Density of states near the Fermi level, minimum optical phonon frequency, mean nearest-neighbour distance and maximum zone-centre phonon frequency without LO shift in crystals that contain aluminium

The table lists the density of states near the Fermi level, minimum optical phonon frequency, mean nearest-neighbour distance and maximum zone-centre phonon frequency without LO shift of 6 crystals that contain aluminium. All values were calculated with LDA in GPAW.

```
crystal               DOS within 0.2 eV of the Fermi level (states/eV per atom)  min. optical phonon at Γ (cm⁻¹)  mean nearest-neighbour distance (Å)  max. phonon at Γ, no LO shift (cm⁻¹)
KYAl8 (C2/m)                                                              0.292                             87.3                                 2.70                                407.00
Al2NiCu (P-6m2)                                                           0.367                            119.2                                 2.45                                360.06
Li2AlAg (F-43m)                                                           0.314                            190.0                                 2.66                                415.41
Li2AlPt (F-43m)                                                           0.333                            215.0                                 2.57                                453.77
LiAl2Rh (Heusler)                                                         0.366                            215.3                                 2.57                                456.25
Al2Ir (antifluorite)                                                      0.414                            249.8                                 2.51                                329.72
```

In most cases a higher minimum optical phonon frequency goes with a higher density of states near the Fermi level. This is a tendency, not a law. Compare Li2AlPt and Al2NiCu. The minimum optical phonon frequency of Li2AlPt is higher: 215.0 cm⁻¹ against 119.2 cm⁻¹. But its density of states near the Fermi level is lower: 0.333 states/eV per atom against 0.367 states/eV per atom.

The minimum optical phonon frequency ranges from 87.3 cm⁻¹ for KYAl8 to 249.8 cm⁻¹ for Al2Ir. Split the table. The 3 crystals that contain lithium average 206.8 cm⁻¹ in minimum optical phonon frequency. The others average 152.1 cm⁻¹.